# Crystals of space group R-3m: longitudinal speed of sound, elastic constant C12 and Poisson's ratio

Consider 12 crystals of space group R-3m. For each of them, longitudinal speed of sound, elastic constant C12 and Poisson's ratio were calculated with MACE-MPA-0, using MACE 0.3.16, and the results are collected in the table.

```
crystal     longitudinal speed of sound (km/s)  C12 (GPa)  Poisson's ratio
ScZn2Al3O8                               8.192     114.32           0.2934
Sc5Ga2N7                                 8.530     124.24           0.2509
NaBiO2                                   3.826      53.54           0.2823
Co3AgW2                                  5.160     186.87           0.3228
Hf5C4N                                   6.498     153.24           0.2149
SrAg4P2                                  3.667      68.15           0.3624
MnCoS2                                   5.088      54.48           0.3151
Sc5Al2N7                                 9.863     127.26           0.2220
TiCo4W                                   5.421     157.65           0.3130
MgZnSe2                                  4.605      48.12           0.2981
Sc5In2N7                                 7.769     112.57           0.2356
Hf4WSi5                                  4.354      71.45           0.3282
```

Longitudinal speed of sound and Poisson's ratio tend to move in opposite directions here, a higher longitudinal speed of sound mostly coming with a lower Poisson's ratio. Co3AgW2 runs against this trend. Its longitudinal speed of sound is higher than that of NaBiO2 (5.160 km/s against 3.826 km/s), yet its Poisson's ratio is higher (0.3228 against 0.2823).

Among the crystals, 4 contain scandium. Their mean longitudinal speed of sound is 8.588 km/s, while that of the others is 4.827 km/s. The longitudinal speed of sound ranges from 3.667 km/s for SrAg4P2 up to 9.863 km/s for Sc5Al2N7. Consider the series Sc5Al2N7 9.863 km/s, Sc5Ga2N7 8.530 km/s, Sc5In2N7 7.769 km/s. One element is replaced by the next heavier member of its group each time, and each step lowers the longitudinal speed of sound.